I calculated the effective hole mass and lattice parameter a of 8 crystals of space group I-42m with PBEsol+D3, using SIESTA 5.4.2, and collected the results in the following table. The mean atomic mass followed from the formula and was therefore not one of the calculated results.

| crystal | hole mass (mₑ) | a (Å) | mean atomic mass (u) |
|---|---|---|---|
| AlGaTl2Se4 | 0.47 | 7.939 | 102.7 |
| Al4Sb3As | 0.19 | 6.041 | 68.5 |
| Ga3AlAs4 | 0.12 | 5.673 | 67.0 |
| Mg2AlCuSe4 | 0.63 | 5.731 | 56.9 |
| KAg2PS4 | 0.43 | 6.593 | 51.8 |
| KLaSn2O6 | 1.29 | 5.662 | 51.1 |
| Li2CdSnS4 | 0.53 | 5.620 | 46.7 |
| K6ZnCdH10 | 1.63 | 7.367 | 23.5 |

I found that a larger effective hole mass usually went together with a lower mean atomic mass. The trend was broken by AlGaTl2Se4 and Ga3AlAs4: although the effective hole mass of AlGaTl2Se4 (0.47 mₑ) was larger than that of Ga3AlAs4 (0.12 mₑ), its mean atomic mass (102.7 u) was higher than that of Ga3AlAs4 (67.0 u).

The mean effective hole mass was 1.12 mₑ for the 3 crystals that contain potassium and 0.39 mₑ for the remaining ones. The effective hole mass ranged from 0.12 mₑ for Ga3AlAs4 to 1.63 mₑ for K6ZnCdH10.